Calculations with PBE in VASP 6.6.1 gave the formation energy and net spin moment per atom of the 9 crystals that contain iron in this table.

```
crystal      structure  formation energy (eV/atom)  net moment per atom (μB)
Ca3FeSi2B         C2/m                      -0.202                      0.00
BaMg2FeCu8    P6_3/mmc                       0.000                      0.00
Al8Fe4CoNi3      Pm-3m                      -0.511                      0.00
Mg7FeCu3Rh3   P6_3/mmc                      -0.037                      0.16
NaFe4As12         Im-3                      -0.216                      0.17
Zr2V12Fe5         R-3m                       0.031                      0.25
ZnFe2Co         P4/mmm                      -0.003                      1.65
Fe10Bi4As         R-3m                       0.541                      1.69
Fe3Pd2            R-3m                       0.053                      1.82
```

As a tendency, the formation energy is higher where the net spin moment per atom is larger. NaFe4As12 and BaMg2FeCu8 go against it. Although the net spin moment per atom of NaFe4As12 (0.17 μB) is larger than that of BaMg2FeCu8 (0.00 μB), its formation energy (-0.216 eV/atom) is lower than the 0.000 eV/atom of BaMg2FeCu8.